**Crystals that contain phosphorus: calculated volume per atom and elastic constant C44**

The following table summarises volume per atom and elastic constant C44 for 12 crystals that contain phosphorus. The values were computed in VASP 6.6.1 at the PBEsol level.

```json
[
  {"crystal": "Al3SbP2 (P3m1)", "volume per atom (Å³)": 23.15, "C44 (GPa)": 32.4},
  {"crystal": "GaIn4As4P (R3m)", "volume per atom (Å³)": 26.55, "C44 (GPa)": 25.5},
  {"crystal": "Ga2PN (R3m)", "volume per atom (Å³)": 15.54, "C44 (GPa)": 54.1},
  {"crystal": "AlPSe4 (I-4)", "volume per atom (Å³)": 25.44, "C44 (GPa)": 23.5},
  {"crystal": "InBPN (P3m1)", "volume per atom (Å³)": 13.71, "C44 (GPa)": 48.9},
  {"crystal": "AlGa2P2N (I-4m2)", "volume per atom (Å³)": 16.95, "C44 (GPa)": 68.3},
  {"crystal": "AlGa2P2N (P3m1)", "volume per atom (Å³)": 17.22, "C44 (GPa)": 44.6},
  {"crystal": "Ga4In3P7 (R3m)", "volume per atom (Å³)": 22.32, "C44 (GPa)": 36.7},
  {"crystal": "Mg3AsP (P-3m1)", "volume per atom (Å³)": 20.09, "C44 (GPa)": 30.3},
  {"crystal": "AlP (rock salt)", "volume per atom (Å³)": 15.96, "C44 (GPa)": 35.7},
  {"crystal": "In2SbP (R3m)", "volume per atom (Å³)": 29.86, "C44 (GPa)": 21.3},
  {"crystal": "In4AsPN2 (P-42m)", "volume per atom (Å³)": 20.58, "C44 (GPa)": 38.1}
]
```

A larger volume per atom mostly goes with a lower elastic constant C44. The tendency does not hold for AlGa2P2N (I-4m2) compared with InBPN. With volume per atom values of 16.95 Å³ and 13.71 Å³, their elastic constants C44 are 68.3 GPa and 48.9 GPa, so the elastic constant C44 of AlGa2P2N (I-4m2) is higher. For In2SbP, a volume per atom of 29.86 Å³ is obtained, the largest in the table. The smallest, 13.71 Å³, is obtained for InBPN.